## Table of work function and density of states near the Fermi level for films that contain niobium

Below are 7 films that contain niobium with their work function and density of states near the Fermi level. The values come from calculations with rev-vdW-DF2, run in CP2K. The geometries used here were relaxed with another method, r2SCAN.

| crystal | crystal structure | film | work function (eV) | DOS within 0.2 eV of the Fermi level (states/eV per atom) |
|---|---|---|---|---|
| Nb4Sn3(101) | I4/mmm | 3.5 Å | 3.96 | 0.964 |
| TaNbCN(11-20) | P3m1 | 7.4 Å | 4.52 | 0.630 |
| TaNbC(11-20) | P3m1 | 7.8 Å | 3.83 | 0.610 |
| Nb2PC(11-20) | P6_3/mmc | 6.5 Å | 4.46 | 0.584 |
| HfTaNbC3(010) | Imm2 | 4.5 Å | 3.42 | 0.402 |
| Ta5NbN6(10-10) | P-62m | 13.5 Å | 4.92 | 0.300 |
| HfTiNbC3(110) | I4mm | 8.9 Å | 4.25 | 0.239 |

The density of states near the Fermi level and the work function show no clear relation in this table. The density of states near the Fermi level is highest for Nb4Sn3(101) (0.964 states/eV per atom) and lowest for HfTiNbC3(110) (0.239 states/eV per atom).